The table below lists the elastic constant C13, elastic constant C44, bulk modulus and formation energy of 17 crystals that contain silicon, which I calculated with MACE-MPA-0 in MACE 0.3.16.

| crystal | structure | C13 (GPa) | C44 (GPa) | bulk modulus (GPa) | formation energy (eV/atom) |
|---|---|---|---|---|---|
| HfSiO4 | I4_1/amd | 142 | 105.40 | 219 | -3.371 |
| LaTaSi2O8 | I-4 | 121 | 12.54 | 179 | -2.998 |
| ZrSiO4 | P-42_1m | 126 | 116.76 | 203 | -2.979 |
| YTaSiGeO8 | I-4m2 | 119 | 52.47 | 179 | -2.807 |
| Li2CdSiS4 | I-4 | 33 | 25.55 | 39 | -0.975 |
| Li2HgSiSe4 | I-42m | 22 | 17.65 | 31 | -0.724 |
| V5Mn5Si6 | P31m | 67 | 89.46 | 157 | -0.481 |
| ZrFe6Si6 | P6/mmm | 67 | 86.87 | 165 | -0.480 |
| NbVSiC | R3m | 136 | 60.34 | 176 | -0.466 |
| CoPtSi | P3m1 | 158 | 75.83 | 189 | -0.442 |
| Co2Si2Ge | I4/mmm | 90 | 33.77 | 123 | -0.109 |
| Li2CdSi2Sn | R3m | 29 | 20.14 | 46 | -0.072 |
| Si7C5 | P3m1 | 62 | 78.45 | 138 | 0.091 |
| Si3Sn | P3m1 | 39 | 28.41 | 70 | 0.128 |
| SiSn | wurtzite | 43 | 25.17 | 66 | 0.141 |
| ZrAlSiC | P4/mmm | 42 | 9.97 | 113 | 0.166 |
| Si3C | P3m1 | 83 | 50.81 | 83 | 0.247 |

CoPtSi has the highest elastic constant C13 in the table, at 158 GPa, and Li2HgSiSe4 the lowest elastic constant C13, at 22 GPa. Crystals with a higher bulk modulus tend to have a higher elastic constant C13 as well, though not in every case. One exception is Si7C5: its bulk modulus is higher than that of Si3C (138 GPa against 83 GPa), yet its elastic constant C13 is lower (62 GPa against 83 GPa). Averaged over the 3 crystals that contain lithium, the elastic constant C13 is 28 GPa, against 92 GPa for the rest.